### Table of density and transverse speed of sound for crystals that contain nitrogen

Below are the density and transverse speed of sound of 16 crystals that contain nitrogen. All values were calculated with SevenNet-l3i5+D3(BJ) in SevenNet 0.13.0.

```
crystal,density (g/cm³),transverse speed of sound (km/s)
Si11GeN16 (P1),3.4,6.056
YSc4N5 (C2/m),4.7,5.354
ScAl5N6 (R3),3.3,5.273
Sc4InN5 (R-3m),5.3,4.812
Si4GeSnN8 (Pm),4.2,4.234
InBN2 (P-4m2),6.3,3.954
Ge3Sn3N8 (Imm2),6.9,3.693
ScInN2 (Fd-3m),6.5,3.679
ZnGeN2 (R3m),5.9,3.503
Ga2InN3 (P6_3mc),6.4,3.354
HfSi4GeN8 (Pm),4.8,3.216
Ga3In2N5 (R3m),6.4,3.211
GaInN2 (P-4m2),6.5,3.171
GaIn4N5 (I-4),6.7,2.820
Zr2N2O (I4/mmm),4.2,2.655
RbGaH8N4 (P4/n),2.5,1.911
```

In this set, the density did not follow the transverse speed of sound in any recognisable pattern. The density ranged from 2.5 g/cm³ for RbGaH8N4 to 6.9 g/cm³ for Ge3Sn3N8. The mean density was 6.3 g/cm³ for the 7 crystals that contain indium, against 4.4 g/cm³ for the rest.